**Fermi velocity and density of states near the Fermi level of crystals of space group P2/m that contain molybdenum**

This entry lists 8 crystals of space group P2/m that contain molybdenum together with their Fermi velocity and density of states near the Fermi level, which I obtained from r2SCAN calculations in VASP.

| crystal | mean Fermi velocity (×10⁵ m/s) | DOS within 0.2 eV of the Fermi level (states/eV per atom) |
|---|---|---|
| HfTiMo2 | 4.23 | 1.04 |
| AgMo3 | 4.02 | 0.73 |
| AlWMo2 | 4.37 | 0.64 |
| Nb2WMo | 6.36 | 0.62 |
| WMo3 | 7.61 | 0.51 |
| NbW2Mo | 7.84 | 0.39 |
| TaWMo2 | 7.74 | 0.38 |
| TaW2Mo | 7.86 | 0.35 |

On the whole, the density of states near the Fermi level is lower where the Fermi velocity is higher. An exception I find is HfTiMo2, whose Fermi velocity (4.23 ×10⁵ m/s) is higher than that of AgMo3 (4.02 ×10⁵ m/s) while its density of states near the Fermi level (1.04 states/eV per atom) is higher than that of AgMo3 (0.73 states/eV per atom).